**Crystals of space group P-6m2 that contain carbon: bulk modulus and minimum optical phonon frequency**

The following table collects the calculated bulk modulus and minimum optical phonon frequency of 8 crystals of space group P-6m2 that contain carbon. The calculations were carried out in UPET at the PET-OMat-S level.

```
crystal    bulk modulus (GPa)  min. optical phonon at Γ (cm⁻¹)
KAgMo2C2               103.48                            58.95
Ti4ZnSnC2              122.31                            78.46
Ti4ZnGeC2              131.67                            85.60
Ti4ZnSiC2              135.52                            90.25
Nb4CrC2N3              308.40                           111.88
Ta2NbCN2               311.87                           115.24
Ta2MoCN2               328.35                           117.69
TaW2C3                 342.75                           124.16
```

- Of all crystals listed, TaW2C3 has the highest minimum optical phonon frequency (124.16 cm⁻¹) and KAgMo2C2 the lowest (58.95 cm⁻¹).
- Each crystal occupies the same position in the ranking by minimum optical phonon frequency as in the ranking by bulk modulus.
- A mean minimum optical phonon frequency of 119.03 cm⁻¹ is found for the 3 crystals that contain tantalum, and one of 85.03 cm⁻¹ for the rest.

Not all of these crystals are necessarily accessible in practice. Calculations of this kind do not settle the question, and some of the crystals exist only on paper.